# Crystals that contain silicon: minimum direct gap and effective electron mass

In this experiment 10 crystals that contain silicon were calculated with PBE+D3(BJ) in GPAW, and their minimum direct gap and effective electron mass are set out below. No relaxation was performed at this stage. The structures had already been relaxed with PBEsol. Mean atomic masses were obtained from the formulae rather than computed.

```
crystal    structure  minimum direct gap (eV)  electron mass (mₑ)  mean atomic mass (u)
SiGeSn2O8        I-4                      1.5               0.198                    39
MgSiN2           R3m                      1.6               0.275                    20
SiGeSn2N4     Pmc2_1                      1.3               0.280                    49
In2SiGeO7         Cm                      2.6               0.302                    40
ZnCdSi2O6         R3                      3.1               0.308                    33
Si3Ge3N8         P-6                      3.3               0.370                    30
MgSiO3          R-3c                      3.9               0.373                    20
SiO2          P3_121                      6.2               0.501                    20
Si3SnO8          R3m                      3.2               0.758                    28
SiCO4         C222_1                      6.7               0.814                    17
```

SiCO4 shows the largest effective electron mass in the table (0.814 mₑ), SiGeSn2O8 the smallest (0.198 mₑ). Sorting the table by minimum direct gap shows the effective electron mass increasing for the most part. The tendency fails for MgSiO3 relative to Si3SnO8: the minimum direct gap is larger for MgSiO3 (3.9 eV, as against 3.2 eV), whereas the effective electron mass is smaller (0.373 mₑ, as against 0.758 mₑ).